Here are 19 films that contain manganese with their mean nearest-neighbour distance and surface energy. Every value was computed with CHGNet 0.3.0, and the runs were done in the chgnet package.

\begin{tabular}{lrrrr}
\hline
crystal & crystal structure & film & mean nearest-neighbour distance (Å) & surface energy (J/m²) \\
\hline
MnNi2Sn(110) & Heusler & 6.4 Å & 2.5500 & 0.8 \\
NbMnP(010) & Pnma & 7.2 Å & 2.3398 & 1.2 \\
Na2MnCl4(010) & Pbam & 11.8 Å & 2.5765 & 0.2 \\
Mn3Sn(0001) & P6\_3/mmc & 4.3 Å & 2.6869 & 1.2 \\
Mn3Ir(0001) & P6\_3/mmc & 4.0 Å & 2.3317 & 1.4 \\
MnPdTe2(10-10) & P-3m1 & 14.3 Å & 2.7876 & 0.1 \\
VMn2Si(110) & Heusler & 4.0 Å & 2.3397 & 1.5 \\
MnCuAs(010) & Pnma & 7.4 Å & 2.4620 & 0.6 \\
CaMn2Ge2(100) & I4/mmm & 7.9 Å & 2.5745 & 0.9 \\
MnInNi2(110) & Heusler & 8.4 Å & 2.4884 & 0.8 \\
Mn2AlAs(100) & P2\_1 & 14.1 Å & 2.3939 & 0.8 \\
MnFe6(001) & C2/m & 11.3 Å & 2.4032 & 1.6 \\
MnP(100) & Pnma & 5.1 Å & 2.2718 & 1.4 \\
MnAlNi2(110) & Heusler & 4.0 Å & 2.4193 & 1.2 \\
MnFeCoNi(110) & P4mm & 6.1 Å & 2.4028 & 1.2 \\
MnRh2Ge(110) & Heusler & 8.5 Å & 2.5505 & 0.8 \\
MnPtSb(110) & half-Heusler & 6.6 Å & 2.6543 & 0.5 \\
Mn2SiGe(100) & P2\_1 & 9.2 Å & 2.3858 & 0.8 \\
MnNi2Ge(110) & Heusler & 4.1 Å & 2.4068 & 0.9 \\
\hline
\end{tabular}

Crystals with a higher surface energy mostly have a smaller mean nearest-neighbour distance, though the trend is not strict. Compare Mn3Sn(0001) with MnCuAs(010): the surface energy is higher for Mn3Sn(0001) (1.2 J/m² against 0.6 J/m²), while the mean nearest-neighbour distance is larger (2.6869 Å against 2.4620 Å). MnAlNi2(110) and Mn2SiGe(100) break the pattern as well: MnAlNi2(110) has the higher surface energy (1.2 J/m² against 0.8 J/m²), yet its mean nearest-neighbour distance is larger than that of Mn2SiGe(100) (2.4193 Å against 2.3858 Å). Among these crystals, MnPdTe2(10-10) has the largest mean nearest-neighbour distance, at 2.7876 Å, while MnP(100) has the smallest mean nearest-neighbour distance, at 2.2718 Å.